# Calculated work function and mean nearest-neighbour distance for films that contain bismuth

All values of work function and mean nearest-neighbour distance in this table come from vdW-DF-cx calculations performed with SIESTA on 6 films that contain bismuth.

\begin{tabular}{lrrrr}
\hline
crystal & crystal structure & film & work function (eV) & mean nearest-neighbour distance (Å) \\
\hline
SrBi3(111) & Cu3Au type & 14.4 Å & 3.554 & 3.47 \\
YBi(110) & rock salt & 13.2 Å & 3.617 & 3.09 \\
Ga2BiSb(100) & – & 11 Å, Bi at the surface & 3.803 & 2.89 \\
LuBi(001) & rock salt & 12.3 Å & 3.924 & 3.04 \\
VAlBi(0001) & P3\_112 & 7.2 Å & 3.938 & 2.72 \\
GaBi(110) & zinc blende & 6.7 Å & 4.078 & 2.78 \\
\hline
\end{tabular}

Crystals with a larger work function tend to have a smaller mean nearest-neighbour distance. This does not hold for LuBi(001) compared with Ga2BiSb(100). With a larger work function, 3.924 eV versus 3.803 eV, LuBi(001) nonetheless has a larger mean nearest-neighbour distance, 3.04 Å versus 2.89 Å. Of all entries, VAlBi(0001) has the smallest mean nearest-neighbour distance at 2.72 Å, whereas SrBi3(111) reaches 3.47 Å, the largest mean nearest-neighbour distance listed.